**Table of ionisation energy, minimum direct gap and electron affinity for films with (11-20) faces that contain phosphorus**

We calculated the ionisation energy, minimum direct gap and electron affinity of 13 films with (11-20) faces that contain phosphorus with PBEsol in GPAW 26.7.0. The table collects the results.

| crystal | crystal structure | film | ionisation energy (eV) | minimum direct gap (eV) | electron affinity (eV) |
|---|---|---|---|---|---|
| Na4HgP2(11-20) | R-3m | 7.5 Å | 3.51 | 0.47 | 3.039 |
| Ga2PN(11-20) | P3m1 | 7.0 Å | 5.32 | 1.13 | 4.198 |
| In3SbAsP(11-20) | P3m1 | 4.4 Å | 5.10 | 1.63 | 3.648 |
| Mg2PCl(11-20) | P-6m2 | 4.5 Å | 5.29 | 2.25 | 3.352 |
| Mg3P2(11-20) | P-3m1 | 6.2 Å | 4.66 | 0.67 | 3.991 |
| Al3AsPN(11-20) | P3m1 | 7.3 Å | 5.32 | 1.25 | 4.069 |
| GaP(11-20) | wurtzite | 9.6 Å | 5.46 | 1.88 | 3.871 |
| In3AsPN(11-20) | P3m1 | 6.0 Å | 4.96 | 0.69 | 4.534 |
| Mg5Si5As8P2(11-20) | – | 10 Å, P at the surface | 4.77 | 0.46 | 4.311 |
| Al3As2P(11-20) | P3m1 | 9.9 Å | 5.46 | 0.97 | 4.707 |
| In2SbP(11-20) | P3m1 | 4.4 Å | 5.26 | 1.56 | 3.702 |
| AlIn3P4(11-20) | P3m1 | 4.1 Å | 5.71 | 2.04 | 3.719 |
| Ga2In2AsPN2(11-20) | – | 7 Å, P at the surface | 4.55 | 0.47 | 4.378 |

Crystals with a larger minimum direct gap tend to have a higher ionisation energy. Against this tendency, In3SbAsP(11-20) has a larger minimum direct gap than Al3As2P(11-20) (1.63 eV and 0.97 eV) and still a lower ionisation energy (5.10 eV and 5.46 eV). The minimum direct gap ranges from 0.46 eV for Mg5Si5As8P2(11-20) to 2.25 eV for Mg2PCl(11-20).